### Crystals that contain tellurium: volume per atom and Poisson's ratio

For 11 crystals that contain tellurium, the volume per atom and Poisson's ratio were calculated with PET-OMat-S, using UPET 0.3.1. The results are gathered in the table below.

| crystal | volume per atom (Å³) | Poisson's ratio |
|---|---|---|
| CrMoTe2C2 (P2/m) | 16.689 | 0.3017 |
| Zn2SnTe2Se (P-3m1) | 24.991 | 0.3272 |
| GaCuTeS (Pm) | 27.028 | 0.3501 |
| LiGa2CuTe4 (I-42m) | 29.133 | 0.2878 |
| Sn6Pb2Te2Se5S (Pm) | 29.974 | 0.2716 |
| ZnIn2TeSe3 (Cm) | 30.318 | 0.2622 |
| Hg4TeSeS2 (P3m1) | 30.360 | 0.3527 |
| Cd3TeSeS (Imm2) | 30.599 | 0.3428 |
| Ag2SiTe3 (Cmc2_1) | 31.290 | 0.3483 |
| NaSbTe2 (R-3m) | 32.419 | 0.2689 |
| Sn2Pb2Te3Se (I4/mmm) | 33.068 | 0.2919 |

The Poisson's ratio of Hg4TeSeS2, 0.3527, is the highest in the table, while that of ZnIn2TeSe3, 0.2622, is the lowest. The volume per atom and the Poisson's ratio seem to vary independently of each other in this table. Not every crystal in this list has necessarily been made, and calculations like these cannot show whether it can be. Some exist only on paper.